Computed electron affinity and mean nearest-neighbour distance for films with (10-10) faces

The table below lists the electron affinity and mean nearest-neighbour distance of 7 films with (10-10) faces, calculated with LDA in VASP.

| crystal | crystal structure | film | electron affinity (eV) | mean nearest-neighbour distance (Å) |
|---|---|---|---|---|
| ScAlN2(10-10) | R-3m | 3.5 Å | 2.98 | 1.935 |
| MgTe(10-10) | NiAs type | 7.3 Å | 4.29 | 2.880 |
| AlP(10-10) | wurtzite | 16.6 Å | 4.13 | 2.328 |
| Mg2ZnO3(10-10) | P-3m1 | 5.1 Å | 4.14 | 1.883 |
| MgS(10-10) | P6_3mc | 6.9 Å | 3.39 | 2.354 |
| AlN(10-10) | wurtzite | 5.4 Å | 3.36 | 1.785 |
| MgSn2Br6(10-10) | P-31m | 18.2 Å | 4.17 | 2.695 |

- The largest electron affinity belongs to MgTe(10-10) (4.29 eV), the smallest to ScAlN2(10-10) (2.98 eV).
- Across the table, the mean nearest-neighbour distance is usually larger where the electron affinity is larger.
- Compared with MgS(10-10), Mg2ZnO3(10-10) has a larger electron affinity (4.14 eV versus 3.39 eV) but a smaller mean nearest-neighbour distance (1.883 Å versus 2.354 Å), contrary to the general pattern.
- The mean nearest-neighbour distance of Mg2ZnO3(10-10) is 1.883 Å, that of MgSn2Br6(10-10) is 2.695 Å, even though their electron affinity is nearly identical (4.14 eV and 4.17 eV).
- The 4 crystals that contain magnesium have a mean electron affinity of 4.00 eV, compared with 3.49 eV for the rest.